# Table of maximum atomic spin moment and mean nearest-neighbour distance for films with (10-10) faces

The following table reports calculated maximum atomic spin moment and mean nearest-neighbour distance for 12 films with (10-10) faces. The calculations were made with PBEsol, and VASP 6.6.1 was used throughout.

| crystal | crystal structure | film | max. spin moment of an atom (μB) | mean nearest-neighbour distance (Å) |
|---|---|---|---|---|
| NiCu(10-10) | R-3m | 4.3 Å | 0.6 | 2.367 |
| FeCo(10-10) | R-3m | 3.6 Å | 2.8 | 2.380 |
| CoPt(10-10) | R-3m | 5.4 Å | 2.0 | 2.479 |
| CoNi(10-10) | R-3m | 5.6 Å | 1.8 | 2.383 |
| Ni(10-10) | hcp | 10.6 Å | 0.7 | 2.408 |
| CoAg(10-10) | R-3m | 4.6 Å | 1.9 | 2.412 |
| NiPt(10-10) | R-3m | 6.2 Å | 0.8 | 2.501 |
| Cr3NiSb4(10-10) | P-3m1 | 6.8 Å | 3.1 | 2.604 |
| Ta3V2N5(10-10) | – | 8 Å, V at the surface | 0.9 | 2.029 |
| CoRh(10-10) | NiAs type | 9.1 Å | 1.8 | 2.484 |
| Zr3Ti(10-10) | – | 11 Å, Ti at the surface | 0.7 | 3.002 |
| CoSn(10-10) | P6/mmm | 6.0 Å | 0.7 | 2.508 |

No clear relation between the mean nearest-neighbour distance and the maximum atomic spin moment can be discerned in this table. CoRh(10-10) and CoSn(10-10) have nearly the same mean nearest-neighbour distance (2.484 Å and 2.508 Å) but clearly different values of maximum atomic spin moment (1.8 μB and 0.7 μB). Of the crystals in the table, Cr3NiSb4(10-10) has the largest maximum atomic spin moment, at 3.1 μB, and NiCu(10-10) the smallest, at 0.6 μB.